Work function and density of states near the Fermi level for a set of films with (100) faces

Values: work function and density of states near the Fermi level of 8 films with (100) faces, obtained from PBE calculations run in CP2K 2026.2. Each structure was first relaxed with PBEsol.

\begin{tabular}{lrrrr}
\hline
crystal & crystal structure & film & work function (eV) & DOS within 0.2 eV of the Fermi level (states/eV per atom) \\
\hline
LaNi2As2(100) & P4/nmm & 6.3 Å & 3.76 & 0.62 \\
TaNb3N4(100) & Imm2 & 5.9 Å & 3.85 & 0.65 \\
TaNbC2(100) & C2/m & 15.7 Å & 4.02 & 0.38 \\
ZrTiSi3Ge(100) & C2 & 6.5 Å & 4.12 & 0.59 \\
YGa3Pt(100) & I-4m2 & 8.1 Å & 4.19 & 0.46 \\
HfCoNiSi2(100) & I-4m2 & 3.7 Å & 4.40 & 0.57 \\
Pt2SiGe(100) & Pmn2\_1 & 7.3 Å & 4.75 & 0.41 \\
WSiGe(100) & P4/nmm & 6.5 Å & 4.80 & 0.72 \\
\hline
\end{tabular}

Of all entries, WSiGe(100) has the largest work function, at 4.80 eV, while LaNi2As2(100) has the smallest, at 3.76 eV. In this table, work function and density of states near the Fermi level show no clear relation. Mean work function: 4.52 eV for the 4 crystals that contain silicon, 3.96 eV for the rest.